### Crystals that contain chromium: computed maximum zone-centre phonon frequency without LO shift and mean nearest-neighbour distance

Here are 11 crystals that contain chromium. For each one we give the maximum zone-centre phonon frequency without LO shift and mean nearest-neighbour distance, calculated with PET-OMat-S in UPET 0.3.1.

```
crystal            max. phonon at Γ, no LO shift (cm⁻¹)  mean nearest-neighbour distance (Å)
ZrHfTi2Cr8 (P3m1)                                361.95                               2.5687
TaCr2WP4 (Amm2)                                  416.45                               2.3829
Cr2AsP (Pmn2_1)                                  397.06                               2.3431
Zr5CrN6 (Pmmm)                                   558.00                               2.2369
VCrP8 (C2)                                       482.22                               2.2341
BaCr3O4 (Cmmm)                                   609.09                               2.1434
NbCrMo2N4 (P2/m)                                 622.80                               2.1391
Ta5CrC3N3 (Imm2)                                 753.78                               2.0501
Cr3Al4C6 (R-3m)                                  831.82                               2.0027
ZrVCr4C4 (C2/m)                                  698.40                               1.9951
CrMoB8 (C2/m)                                    865.36                               1.8371
```

Crystals with a higher maximum zone-centre phonon frequency without LO shift tend to have a smaller mean nearest-neighbour distance. TaCr2WP4 and Cr2AsP break the pattern. TaCr2WP4 has the higher maximum zone-centre phonon frequency without LO shift, at 416.45 cm⁻¹ against 397.06 cm⁻¹. Its mean nearest-neighbour distance, 2.3829 Å, is larger than the 2.3431 Å of Cr2AsP. Of all crystals here, ZrHfTi2Cr8 has the largest mean nearest-neighbour distance: 2.5687 Å. CrMoB8 has the smallest mean nearest-neighbour distance: 1.8371 Å.